### Comparing band gaps across crystals that contain oxygen

The following table covers 13 crystals that contain oxygen. It shows their calculated band gaps, obtained with PBE in CP2K. The atomic positions and cell shapes had already been relaxed with PBEsol. The present calculations start from those structures. Keep in mind that the mean atomic mass is fixed by the formula. It is not an outcome of the calculations.

```
crystal    structure  band gap (eV)  mean atomic mass (u)
Y3GaO6        Cmc2_1           3.86                  43.2
LiHgPO4         Pnma           1.63                  43.2
Ag2GeO2         C2/c           1.21                  64.1
AuAsO2          R-3m           0.30                  76.0
LiTaO3           R-3           4.55                  47.2
LaTaSe2O2       R-3m           0.00                  85.0
KYPdO3          Imm2           0.82                  47.1
NbVMn2O6          R3           0.00                  35.0
Sr2HfMnO6     P4/mmm           0.00                  50.5
SiGe2SnO8       Cmm2           1.63                  35.0
ZrHf3O8         Pmm2           4.62                  62.9
MnSnO3           R3c           0.00                  44.3
ZrRuPb2O6     P4/mmm           0.00                  70.3
```

The band gap and the mean atomic mass show no clear relation in this table. Of the crystals in the table, 3 contain manganese. These have a mean band gap of 0.00 eV. The other crystals have a mean of 1.86 eV.